For 10 crystals of two elements I calculated the Poisson's ratio, bulk modulus, transverse speed of sound and Young's modulus with PET-OMAD-S, using UPET 0.3.1. The results are in the table.

```
crystal               Poisson's ratio  bulk modulus (GPa)  transverse speed of sound (km/s)  Young's modulus (GPa)
PdSi (CsCl type)               0.4482                 165                              1.48                     51
Pd2Si (antifluorite)           0.4061                 174                              1.98                     98
V2O3 (R-3m)                    0.3685                  80                              2.90                     63
CsI (rock salt)                0.3200                   9                              0.98                     10
CuIr (Pmmn)                    0.3156                 238                              2.47                    263
Ba3Li (Fm-3m)                  0.2966                   7                              0.96                      9
AlW3 (Pm-3n)                   0.2780                 247                              2.86                    329
NaMg5 (P-62m)                  0.2642                  29                              3.09                     41
LiMg7 (P-6m2)                  0.2566                  33                              3.39                     48
Si3As4 (P-43m)                 0.2257                  61                              3.09                    101
```

On the whole, the transverse speed of sound is lower where the Poisson's ratio is higher. Pd2Si and Ba3Li go against this. Pd2Si has the higher Poisson's ratio of the two, 0.4061 compared with 0.2966, but its transverse speed of sound, 1.98 km/s, is higher than the 0.96 km/s of Ba3Li. For CsI I get a Poisson's ratio of 0.3200 and for CuIr one of 0.3156, so nearly the same. Their transverse speeds of sound, 0.98 km/s and 2.47 km/s, are clearly apart.